Substitution energy and distance to the site's neighbours across a set of point defects in crystals that contain germanium

Here are the substitution energy and distance to the site's neighbours I got for 13 point defects in crystals that contain germanium. All values were calculated in VASP with r2SCAN.

| crystal | crystal structure | defect | substitution energy (eV) | mean distance to neighbours (Å) |
|---|---|---|---|---|
| Li2GeO3 | Cmc2_1 | Si-doped, cell of 36 atoms | -3.578 | 1.6490 |
| Ru4Si3Ge | R3 | In-doped, cell of 32 atoms | 1.401 | 2.7970 |
| Si3Ge2 | R-3m | P-doped, cell of 30 atoms | 0.488 | 2.3671 |
| ZnCu2GeTe4 | I-42m | In-doped, cell of 32 atoms | -0.919 | 2.8265 |
| SiGeO4 | Cmmm | F-doped, cell of 24 atoms | 2.751 | 2.0041 |
| Pt4SiGe | Cmmm | Sb-doped, cell of 24 atoms | 0.920 | 2.6327 |
| Si2GeC | Pmm2 | Ga-doped, cell of 32 atoms | 0.288 | 2.3998 |
| Fe3Ge | Cu3Au type | Ni-doped, cell of 32 atoms | 0.050 | 2.5775 |
| Ru4SiGe3 | R3 | Ga-doped, cell of 32 atoms | 0.517 | 2.5159 |
| Si10GeSn5 | P2 | Ga-doped, cell of 32 atoms | -0.102 | 2.4397 |
| GeSn | P3m1 | P-doped, cell of 24 atoms | 0.309 | 2.6448 |
| GeSb2Te4 | R-3m | Ga-doped, cell of 28 atoms | -0.453 | 2.9221 |
| Si3GeO8 | Cmmm | Ga-doped, cell of 24 atoms | 4.629 | 1.9210 |

The substitution energy did not follow the distance to the site's neighbours in any clear way here. Averaged over the 3 crystals that contain oxygen, the distance to the site's neighbours was 1.8580 Å. For the others the mean was 2.6123 Å. The smallest distance to the site's neighbours belonged to Si-doped Li2GeO3 (1.6490 Å) and the largest distance to the site's neighbours to Ga-doped GeSb2Te4 (2.9221 Å). All defects were treated as neutral, with energies referenced to exchanging atoms with the pure elements.